Below are the density, minimum direct gap and volume per atom of 13 crystals that contain tantalum. We calculated them with SCAN, using VASP.

| crystal | density (g/cm³) | minimum direct gap (eV) | volume per atom (Å³) |
|---|---|---|---|
| Mg2TaSb3O12 (Cmm2) | 6.475 | 2.59 | 11.2 |
| NaLiTaNbO6 (R3) | 5.840 | 3.74 | 11.4 |
| LuTaO4 (P2_1) | 10.088 | 3.77 | 11.5 |
| LiTaNbAgO6 (R3) | 6.928 | 2.52 | 11.6 |
| NaTaN2 (R-3m) | 8.186 | 2.16 | 11.8 |
| Ca2ScTaO6 (Pmm2) | 5.090 | 3.51 | 13.1 |
| Sr2ScTaO6 (Pmm2) | 6.194 | 2.23 | 13.3 |
| Ta2PbBi2O9 (I4/mmm) | 10.003 | 3.03 | 13.4 |
| Mg2ScTaO6 (Pmm2) | 4.562 | 3.11 | 13.5 |
| BaTa2Bi2O9 (I4/mmm) | 9.242 | 2.80 | 13.6 |
| Ca2TaBiO6 (C2/m) | 6.772 | 2.79 | 13.9 |
| La2YTaO7 (Cmmm) | 6.825 | 3.82 | 14.6 |
| Ta2O5 (I4/mmm) | 5.613 | 2.05 | 18.7 |

Sorting by volume per atom does not sort by density. In this set they seem unrelated. The density follows from two numbers: mean atomic mass and volume per atom. Mass in u over volume in Å³, times 1.6605, gives g/cm³.

NaLiTaNbO6 and LuTaO4 have almost the same volume per atom: 11.4 Å³ and 11.5 Å³. Their density differs clearly, 5.840 g/cm³ against 10.088 g/cm³. Split the table in two. The 3 crystals that contain scandium have a mean density of 5.282 g/cm³. The others have a mean of 7.597 g/cm³.